The table lists mean nearest-neighbour distance and work function for 11 films with (11-20) faces. I calculated every value with PBE, running CP2K.

| crystal | crystal structure | film | mean nearest-neighbour distance (Å) | work function (eV) |
|---|---|---|---|---|
| Ni2TeSe(11-20) | – | 8 Å, Se at the surface | 2.475 | 4.96 |
| SbAs(11-20) | – | 10 Å, Sb at the surface | 2.654 | 4.54 |
| NbVN2(11-20) | P3m1 | 4.7 Å | 1.905 | 3.63 |
| CaSi2(11-20) | CdI2 type | 7.7 Å | 2.656 | 4.07 |
| AgAu(11-20) | R-3m | 4.4 Å | 2.869 | 4.81 |
| RhRu(11-20) | R-3m | 6.7 Å | 2.587 | 4.28 |
| Sn2SeS(11-20) | R-3m | 6.3 Å | 2.864 | 4.27 |
| Tl3SnPb2(11-20) | – | 10 Å, Sn at the surface | 3.334 | 3.66 |
| SiGe2Pb(11-20) | R3m | 8.3 Å | 2.517 | 4.31 |
| Ta3Nb2C5(11-20) | – | 8 Å, Nb at the surface | 2.158 | 3.74 |
| NbSiGeC(11-20) | P3m1 | 5.5 Å | 2.081 | 3.94 |

Between the work function and the mean nearest-neighbour distance there is no clear connection in these results. Averaged over the 3 crystals that contain niobium, the work function comes to 3.77 eV. For the rest it is 4.36 eV.